### Longitudinal speed of sound, Debye temperature and electronic permittivity of crystals that contain fluorine

What this table holds is the longitudinal speed of sound, Debye temperature and electronic permittivity of 12 crystals that contain fluorine. None of it is measured: every value comes from PBEsol calculations run in the unnamed code.

| crystal | structure | longitudinal speed of sound (km/s) | elastic Debye temperature (K) | electronic relative permittivity |
|---|---|---|---|---|
| La2HSe2F | P-6m2 | 4.823 | 339.60 | 7.42 |
| Ba2Cl3F | Pmc2_1 | 3.398 | 178.96 | 3.26 |
| Ca2Cl3F | Pmn2_1 | 4.480 | 310.11 | 3.18 |
| Ba4Cl5F3 | Pm | 3.489 | 187.05 | 3.09 |
| KTiTlF6 | P3m1 | 2.999 | 197.29 | 2.80 |
| BaSrPbF6 | P3m1 | 4.255 | 276.91 | 2.69 |
| LuYF6 | P2/m | 5.127 | 385.86 | 2.45 |
| Sc2BiF9 | Cmmm | 6.012 | 381.58 | 2.40 |
| RbKAlAgF6 | F-43m | 4.263 | 259.11 | 2.32 |
| Na3ClF2 | C2/c | 4.340 | 335.24 | 2.16 |
| YSc2F9 | Cmmm | 7.079 | 468.93 | 2.16 |
| RbBF4 | Cmcm | 2.884 | 184.72 | 1.73 |

If you run down the column, La2HSe2F has the highest electronic permittivity at 7.42, and RbBF4 has the lowest at 1.73. As far as this table goes, the electronic permittivity and the Debye temperature have no clear connection.